### Calculated lattice parameter a, density of states near the Fermi level and Fermi velocity of crystals of the CsCl type

The table below lists the lattice parameter a, density of states near the Fermi level and Fermi velocity of 9 crystals of the CsCl type, all calculated with HSE06 in the unnamed code.

```
crystal,a (Å),DOS within 0.2 eV of the Fermi level (states/eV per atom),mean Fermi velocity (×10⁵ m/s)
VRu,2.9692,1.19,4.0
AgRu,3.1162,1.25,4.3
VRe,3.0101,0.31,4.7
PbTe,3.9689,0.44,6.6
AlRu,2.9725,0.63,6.8
SnSe,3.6337,0.44,7.2
GeSe,3.4335,0.48,8.2
AlNi,2.8668,0.30,9.6
LiPd,2.9735,0.18,12.3
```

Knowing the density of states near the Fermi level of a crystal in this table does not say much about its lattice parameter a. Looking at the lattice parameter a, the two ends of the range are PbTe at 3.9689 Å and AlNi at 2.8668 Å.